For 9 crystals that contain tantalum, the densities of states near the Fermi level were obtained from PBE+SOC calculations in GPAW and are collected in the following table. The atomic positions and cell parameters had been optimized with PBE before these calculations were performed. No calculation is involved in the mean atomic mass, which is fixed by the formula of each compound.

```
crystal            DOS within 0.2 eV of the Fermi level (states/eV per atom)  mean atomic mass (u)
TaSi3C4 (P3m1)                                                         0.339                 39.16
Ta3NbRu4 (I4/mmm)                                                      0.895                130.00
TaMo (Cmmm)                                                            0.716                138.45
TaWSi4 (C2/m)                                                          0.242                 79.52
TaWCN (Pmm2)                                                           0.095                 97.70
Ta2AsP (Imm2)                                                          0.128                116.95
Ta3NbIr4 (I4/mmm)                                                      0.824                175.58
Ta2SiGe (Pmmm)                                                         0.437                115.65
TaNbMo3 (R3m)                                                          0.543                112.34
```

A higher mean atomic mass is generally accompanied by a higher density of states near the Fermi level, although the trend is not strict. Contrary to this tendency, TaWCN has a higher mean atomic mass than TaSi3C4 (97.70 u against 39.16 u), while its density of states near the Fermi level is lower (0.095 states/eV per atom against 0.339 states/eV per atom). The density of states near the Fermi level ranges from 0.095 states/eV per atom for TaWCN to 0.895 states/eV per atom for Ta3NbRu4.